For 8 crystals of space group P-4m2 we list here the band gap and mean nearest-neighbour distance, which were obtained from calculations with PBE+D3(BJ), carried out in GPAW 26.7.0. The mean atomic mass in the table is not a result of the calculations but follows directly from the chemical formula.

```
crystal  band gap (eV)  mean nearest-neighbour distance (Å)  mean atomic mass (u)
B2SbP              0.6                                2.058                 43.59
LiAlCl4            1.8                                2.327                 29.29
MgHgCl4            2.4                                2.451                 61.12
Mg2SeS             2.9                                2.475                 39.91
LiAlBr4            0.7                                2.491                 58.92
Cd2TeSe            0.5                                2.699                107.85
GaInBi2            0.0                                2.803                150.63
YCuTe2             0.0                                2.882                101.91
```

Comparing the mean nearest-neighbour distance with the mean atomic mass, one finds that the two mostly rise together, a larger mean nearest-neighbour distance going with a higher mean atomic mass in most of the table. The tendency does not hold everywhere. Compared with B2SbP, LiAlCl4 has the larger mean nearest-neighbour distance (2.327 Å against 2.058 Å) but a mean atomic mass that is lower, 29.29 u against 43.59 u. The largest mean nearest-neighbour distance in the table belongs to YCuTe2 and the smallest to B2SbP, the two values being 2.882 Å and 2.058 Å. As is usual for PBE+D3(BJ), the band gaps obtained here are likely to be smaller than measured ones.